We calculated densities of states near the Fermi level for 13 crystals of space group R3m that contain carbon with PBE in CP2K, and the results are collected in the table below. The mean atomic mass column is worked out from the formula and is not an output of the calculations.

```json
[
  {"crystal": "NbWSiC", "DOS within 0.2 eV of the Fermi level (states/eV per atom)": 0.777, "mean atomic mass (u)": 79},
  {"crystal": "TaWSiC", "DOS within 0.2 eV of the Fermi level (states/eV per atom)": 0.712, "mean atomic mass (u)": 101},
  {"crystal": "HfMoC2", "DOS within 0.2 eV of the Fermi level (states/eV per atom)": 0.550, "mean atomic mass (u)": 75},
  {"crystal": "ZrNb4C2N3", "DOS within 0.2 eV of the Fermi level (states/eV per atom)": 0.416, "mean atomic mass (u)": 53},
  {"crystal": "SrNb3C6", "DOS within 0.2 eV of the Fermi level (states/eV per atom)": 0.372, "mean atomic mass (u)": 44},
  {"crystal": "TaNb3WC5", "DOS within 0.2 eV of the Fermi level (states/eV per atom)": 0.369, "mean atomic mass (u)": 70},
  {"crystal": "NbWCN", "DOS within 0.2 eV of the Fermi level (states/eV per atom)": 0.361, "mean atomic mass (u)": 76},
  {"crystal": "Zr3HfCN3", "DOS within 0.2 eV of the Fermi level (states/eV per atom)": 0.297, "mean atomic mass (u)": 63},
  {"crystal": "Si5Ge2C3", "DOS within 0.2 eV of the Fermi level (states/eV per atom)": 0.222, "mean atomic mass (u)": 32},
  {"crystal": "Si3Ge3Pb2C2", "DOS within 0.2 eV of the Fermi level (states/eV per atom)": 0.197, "mean atomic mass (u)": 74},
  {"crystal": "Si5GeC2", "DOS within 0.2 eV of the Fermi level (states/eV per atom)": 0.175, "mean atomic mass (u)": 30},
  {"crystal": "Ge3C", "DOS within 0.2 eV of the Fermi level (states/eV per atom)": 0.131, "mean atomic mass (u)": 57},
  {"crystal": "SiC", "DOS within 0.2 eV of the Fermi level (states/eV per atom)": 0.100, "mean atomic mass (u)": 20}
]
```

The highest density of states near the Fermi level in the table belongs to NbWSiC, at 0.777 states/eV per atom, and the lowest to SiC, at 0.100 states/eV per atom. In most cases a higher density of states near the Fermi level goes along with a higher mean atomic mass. SrNb3C6 goes against this: its density of states near the Fermi level is higher than that of Si3Ge3Pb2C2 (0.372 states/eV per atom against 0.197 states/eV per atom), yet its mean atomic mass is lower (44 u against 74 u). If we split the table, the 4 crystals that contain tungsten come to 0.555 states/eV per atom on average for density of states near the Fermi level, and the remaining ones to 0.273 states/eV per atom.

One caveat: not all of these crystals are known to be makeable, and calculations of this kind do not settle that. Some are paper-only.